Table contents: distance to the site's neighbours, maximum gap near the Fermi level and change in volume per atom of 7 point defects in crystals that contain magnesium, from PBEsol calculations performed with VASP 6.6.1.

| crystal | crystal structure | defect | mean distance to neighbours (Å) | max. gap near the Fermi level (eV) | change in volume (%) |
|---|---|---|---|---|---|
| MgCdS2 | P3m1 | In-doped, cell of 36 atoms | 2.5642 | 1.698 | 1.09 |
| MgZnO2 | Pm | N-doped, cell of 24 atoms | 2.1132 | 1.743 | 0.63 |
| MgCd4Te4Se | Cm | 12.5% Sb | 2.7612 | 0.569 | -0.35 |
| MgHgTeSe | R3m | 14.3% In | 2.7596 | 0.240 | 0.59 |
| MgO | rock salt | 3.7% Ga | 2.1794 | 3.528 | 1.21 |
| Mg3Zn2S5 | I4/mmm | 6.67% Ag | 2.6205 | 0.682 | 0.66 |
| MgZnSe2 | P3m1 | As-doped, −0.8% biaxial strain in the (0001) plane, cell of 36 atoms | 2.4642 | 1.418 | 0.46 |

In most cases the change in volume per atom is larger where the maximum gap near the Fermi level is larger. N-doped MgZnO2 deviates from this trend: its maximum gap near the Fermi level (1.743 eV) exceeds that of In-doped MgCdS2 (1.698 eV), yet its change in volume per atom (0.63 %) is smaller than that of In-doped MgCdS2 (1.09 %).